Table of computed density and volume per atom for crystals that contain nitrogen

Below we give the density and volume per atom for 13 crystals that contain nitrogen, as calculated with MACE-MPA-0 in MACE. The mean atomic mass column reflects the composition only and is not a result of the calculations.

```
crystal	structure	density (g/cm³)	mean atomic mass (u)	volume per atom (Å³)
LiCNO	Cm	1.7	12	11.925
Al6AsN5	Cm	3.5	26	12.277
YGa3N4	Amm2	5.5	44	13.377
Sr2CaN2	I4/mmm	3.7	49	22.069
Nb2CN	P-6m2	7.8	53	11.260
Ca2IN	R-3m	4.0	55	23.117
Lu2Sc3N5	Immm	7.5	55	12.299
GaIn3N4	Pm	6.5	59	14.930
ZrHf2Ti2N5	Imm2	9.2	61	11.070
TaNb2N3	R32	10.4	68	10.930
Hf4C3N	R-3m	12.9	96	12.312
TaN	zinc blende	12.8	97	12.615
ZrHf3N2	Amm2	11.6	109	15.687
```

The volume per atom and the density show no clear relation in this table. Density equals the mean atomic mass divided by the volume per atom. With the mass in u and the volume in Å³, multiplying by 1.6605 gives the density in g/cm³. Lu2Sc3N5 and Hf4C3N have nearly the same volume per atom (12.299 Å³ and 12.312 Å³) but clearly different density (7.5 g/cm³ and 12.9 g/cm³). With 23.117 Å³, Ca2IN reaches the largest volume per atom of the set. TaNb2N3 marks the other end with 10.930 Å³.